## Calculated formation energy, lattice parameter a, bulk modulus and density of crystals of space group P4/mmm that contain iodine

Below are 6 crystals of space group P4/mmm that contain iodine with their formation energy, lattice parameter a, bulk modulus and density, each calculated with r2SCAN using the unnamed plane-wave code.

```
crystal,formation energy (eV/atom),a (Å),bulk modulus (GPa),density (g/cm³)
K2ICl,-1.977,4.786,14,2.578
LaSc2S4I,-2.073,4.823,54,3.264
In2ICl,-0.716,4.759,17,4.244
Na2HgSI,-0.978,5.432,23,4.425
Tl2ICl,-0.973,4.807,18,6.020
NaHg2SI,-0.534,5.238,26,6.319
```

The formation energy spans from -2.073 eV/atom for LaSc2S4I to -0.534 eV/atom for NaHg2SI. Crystals with a higher formation energy mostly have a higher density as well, though the trend is not strict. The trend does not hold for K2ICl and LaSc2S4I. With -1.977 eV/atom against -2.073 eV/atom, K2ICl has the higher formation energy, and still its density, at 2.578 g/cm³, is lower than that of LaSc2S4I, at 3.264 g/cm³. For Na2HgSI and Tl2ICl, the formation energy hardly differs (-0.978 eV/atom against -0.973 eV/atom), whereas the density does (4.425 g/cm³ against 6.020 g/cm³).